### Calculated maximum gap near the Fermi level, defect formation energy, outward shift of the neighbours and maximum shift of a host atom of nitrogen vacancies

We calculate the maximum gap near the Fermi level, defect formation energy, outward shift of the neighbours and maximum shift of a host atom of 11 nitrogen vacancies with PBEsol in VASP, and the table below gives the results.

| crystal | crystal structure | defect | max. gap near the Fermi level (eV) | defect formation energy (eV) | mean outward shift of neighbours (Å) | max. shift of a host atom (Å) |
|---|---|---|---|---|---|---|
| Y2Sc2AlN5 | R-3m | N vacancy (next to 6 Sc), cell of 29 atoms | 0.7 | 3.532 | 0.107 | 0.109 |
| Sc3Al2N5 | R-3m | N vacancy (site 1 of 3), cell of 39 atoms | 0.3 | 3.443 | 0.063 | 0.078 |
| Sc7AlN8 | P2/m | N vacancy (site 1 of 4), cell of 31 atoms | 0.3 | 3.718 | 0.062 | 0.072 |
| ScAl2InN4 | P2/m | N vacancy (next to 3 Al, 2 In and 1 Sc), cell of 31 atoms | 1.3 | 3.019 | 0.040 | 0.191 |
| YSc3In2N6 | Amm2 | N vacancy (next to 1 In and 5 Sc), cell of 23 atoms | 0.7 | 3.235 | 0.038 | 0.380 |
| AlIn2N3 | Cm | N vacancy (site 2 of 6), cell of 35 atoms | 1.3 | 2.830 | 0.037 | 0.279 |
| SiGe5N8 | R-3m | N vacancy (next to 3 Ge and 1 Si), cell of 27 atoms | 1.0 | 2.663 | -0.004 | 0.159 |
| GaAl3N4 | P-43m | N vacancy, cell of 31 atoms | 2.5 | 5.342 | -0.026 | 0.059 |
| Ga4InN5 | I-4 | N vacancy (next to 3 Ga and 1 In), cell of 29 atoms | 1.9 | 3.092 | -0.040 | 0.304 |
| AlGa2N3 | Cmc2_1 | N vacancy (site 2 of 3), cell of 23 atoms | 1.8 | 4.120 | -0.064 | 0.086 |
| AlGa5N6 | Cm | N vacancy (site 6 of 6), cell of 23 atoms | 1.9 | 3.708 | -0.069 | 0.092 |

Crystals with a larger maximum shift of a host atom mostly have a lower defect formation energy. The N vacancy in YSc3In2N6 and the N vacancy in SiGe5N8 go against this tendency: the N vacancy in YSc3In2N6 has the larger maximum shift of a host atom (0.380 Å against 0.159 Å), yet its defect formation energy is higher, 3.235 eV against 2.663 eV. The defects carry no charge, and the energies assume exchange of atoms with the pure elements.